Computed values for phosphorus-doped crystals: distance to the site's neighbours, change in volume per atom and substitution energy

For 14 phosphorus-doped crystals we have calculated the distance to the site's neighbours, change in volume per atom and substitution energy with MACE-MPA-0, using MACE 0.3.16, and the results are collected in the following table.

```
crystal      crystal structure                                                              defect  mean distance to neighbours (Å)  change in volume (%)  substitution energy (eV)
GaAlN2                   P-4m2                                           P-doped, cell of 32 atoms                            2.223                 4.535                       2.8
BeSe               zinc blende                                           P-doped, cell of 54 atoms                            2.101                -0.154                       1.3
Cd3Hg3Se4S2               P3m1                                           P-doped, cell of 36 atoms                            2.463                -0.768                       0.9
TaSiC2                    P3m1                                           P-doped, cell of 48 atoms                            2.198                 1.817                       0.7
VSiC2                     P3m1                                           P-doped, cell of 48 atoms                            1.834                -0.698                       0.5
ZrTi3N4                   Cmmm                                           P-doped, cell of 32 atoms                            2.333                 2.792                       2.0
Si3Ge                     Fmm2                                           P-doped, cell of 32 atoms                            2.350                -1.160                      -0.2
Mo3Sb7                   Im-3m                                           P-doped, cell of 40 atoms                            2.818                -0.930                       0.0
Si3Sn                    P-3m1                                           P-doped, cell of 32 atoms                            2.417                -0.404                       0.1
Ti2C                      R-3m                                           P-doped, cell of 36 atoms                            2.311                 1.827                       0.6
SiGe                      R-3m   P-doped, −1% biaxial strain in the (0001) plane, cell of 28 atoms                            2.369                -0.607                      -0.2
HgSe                       R3m  P-doped, −1.2% biaxial strain in the (111) plane, cell of 32 atoms                            2.434                -0.832                       0.7
Ti2CN                 I4_1/amd                                           P-doped, cell of 32 atoms                            2.294                 3.127                       3.4
Nb2CS                 P6_3/mmc                                           P-doped, cell of 32 atoms                            2.420                 1.738                       0.2
```

Averaged over the 3 crystals that contain nitrogen, the substitution energy comes to 2.7 eV, compared with 0.4 eV for the rest. On the whole, the substitution energy is higher where the change in volume per atom is larger. This is a tendency, not a strict law. P-doped Nb2CS is an exception: its change in volume per atom is larger than that of P-doped Cd3Hg3Se4S2 (1.738 % against -0.768 %), yet its substitution energy is lower, 0.2 eV against 0.9 eV. Another departure concerns P-doped Si3Sn and P-doped HgSe. Although P-doped Si3Sn has the larger change in volume per atom of the two, -0.404 % as opposed to -0.832 %, it shows the lower substitution energy: 0.1 eV against 0.7 eV for P-doped HgSe.

The energies below are for neutral defects, with the pure elements serving as the source and sink of atoms.